# Comparison of crystals of space group Cmcm by minimum direct gaps

We calculate minimum direct gaps for 10 crystals of space group Cmcm with HSE06@PBE, using GPAW 26.7.0, and list them below. All structures were relaxed with PBEsol before these calculations. The atomic mass column needs no calculation. Each value derives from the formula.

```
crystal  minimum direct gap (eV)  mean atomic mass (u)
LiH2IO                     4.796                    30
SrAgPO4                    4.684                    41
Hf2ZnO5                    5.834                    63
LiTaO3                     5.666                    47
Y3TaO7                     5.471                    51
Si                         1.114                    28
Na2SeO4                    5.485                    27
CsSrCl3                    6.804                    65
LaAlO3                     6.137                    43
Al4O5                      1.833                    21
```

The minimum direct gap ranges from 1.114 eV for Si to 6.804 eV for CsSrCl3. Across the table, minimum direct gaps and mean atomic masses mostly rise together. Compare Na2SeO4 with SrAgPO4: the minimum direct gap of Na2SeO4 is larger at 5.485 eV (against 4.684 eV), but its mean atomic mass of 27 u is lower than the 41 u of SrAgPO4. Compare also LaAlO3 with Y3TaO7: the larger minimum direct gap belongs to LaAlO3 at 6.137 eV, against 5.471 eV for Y3TaO7, yet LaAlO3 has the lower mean atomic mass, 43 u against 51 u. The minimum direct gap hardly separates Y3TaO7 (5.471 eV) from Na2SeO4 (5.485 eV), yet the mean atomic mass does: 51 u for the first, 27 u for the second.